Here we have 7 sheets that contain germanium. For each one, the electron affinity, layer spacing, energy above the bulk and band gap were calculated with LDA in CP2K 2026.2.

```json
[
  {"crystal": "Ge3Sb2O9", "form": "2 layers", "electron affinity (eV)": 2.3, "layer spacing (Å)": 4.68, "energy above the bulk (J/m²)": 0.8, "band gap (eV)": 3.5},
  {"crystal": "GeAsSe", "form": "3 layers", "electron affinity (eV)": 3.9, "layer spacing (Å)": 5.68, "energy above the bulk (J/m²)": 0.3, "band gap (eV)": 1.6},
  {"crystal": "GaGeTe", "form": "2 layers", "electron affinity (eV)": 4.1, "layer spacing (Å)": 11.52, "energy above the bulk (J/m²)": 0.2, "band gap (eV)": 0.7},
  {"crystal": "GeC", "form": "4 layers", "electron affinity (eV)": 4.3, "layer spacing (Å)": 3.51, "energy above the bulk (J/m²)": 0.2, "band gap (eV)": 0.5},
  {"crystal": "Ge2Sb2Se5", "form": "2 layers", "electron affinity (eV)": 4.7, "layer spacing (Å)": 15.66, "energy above the bulk (J/m²)": 0.3, "band gap (eV)": 0.2},
  {"crystal": "CrGeTe3", "form": "2 layers", "electron affinity (eV)": 4.9, "layer spacing (Å)": 6.67, "energy above the bulk (J/m²)": 0.2, "band gap (eV)": 0.3},
  {"crystal": "GeSn3Se8", "form": "2 layers", "electron affinity (eV)": 5.7, "layer spacing (Å)": 5.79, "energy above the bulk (J/m²)": 0.2, "band gap (eV)": 0.3}
]
```

- Put the electron affinity next to the band gap. Where the electron affinity is larger, the band gap is mostly smaller.
- Not every pair follows this. For GeSn3Se8, the electron affinity is 5.7 eV, above the 4.7 eV of Ge2Sb2Se5. But the band gap of GeSn3Se8 is 0.3 eV, which is larger than the 0.2 eV of Ge2Sb2Se5.
- GeSn3Se8 has the largest electron affinity here, 5.7 eV. Ge3Sb2O9 has the smallest, 2.3 eV.